## Computed transverse speed of sound and shear modulus for crystals of space group R3m that contain platinum

Each row of the table is one of 10 crystals of space group R3m that contain platinum, and the columns give the transverse speed of sound and shear modulus. These values were obtained by calculation with PET-OMat-S in UPET 0.3.1.

```json
[
  {"crystal": "MgIn3Pt2", "transverse speed of sound (km/s)": 1.5, "shear modulus (GPa)": 20.0},
  {"crystal": "GdYPt2Sb2", "transverse speed of sound (km/s)": 2.2, "shear modulus (GPa)": 46.7},
  {"crystal": "FeNiPdPt", "transverse speed of sound (km/s)": 2.4, "shear modulus (GPa)": 70.1},
  {"crystal": "Ti2Pt2SiGe", "transverse speed of sound (km/s)": 2.6, "shear modulus (GPa)": 62.7},
  {"crystal": "Y2Pt2BiSb", "transverse speed of sound (km/s)": 2.2, "shear modulus (GPa)": 47.0},
  {"crystal": "Co2Cu2Pt", "transverse speed of sound (km/s)": 2.6, "shear modulus (GPa)": 76.5},
  {"crystal": "SrZnGaPt", "transverse speed of sound (km/s)": 1.7, "shear modulus (GPa)": 21.4},
  {"crystal": "Ga2Cu2Pt", "transverse speed of sound (km/s)": 1.5, "shear modulus (GPa)": 25.0},
  {"crystal": "FeNi2Pt", "transverse speed of sound (km/s)": 2.7, "shear modulus (GPa)": 85.7},
  {"crystal": "LiIn3Pt2", "transverse speed of sound (km/s)": 1.3, "shear modulus (GPa)": 14.8}
]
```

A crystal with a higher transverse speed of sound will, more often than not, also have a higher shear modulus. Ti2Pt2SiGe and FeNiPdPt run against this tendency. Ti2Pt2SiGe has the higher transverse speed of sound of the two (2.6 km/s and 2.4 km/s), while its shear modulus is lower (62.7 GPa and 70.1 GPa). It is worth remembering that not all of these crystals may be possible to make. Calculations like these cannot tell us that, and some exist only on paper.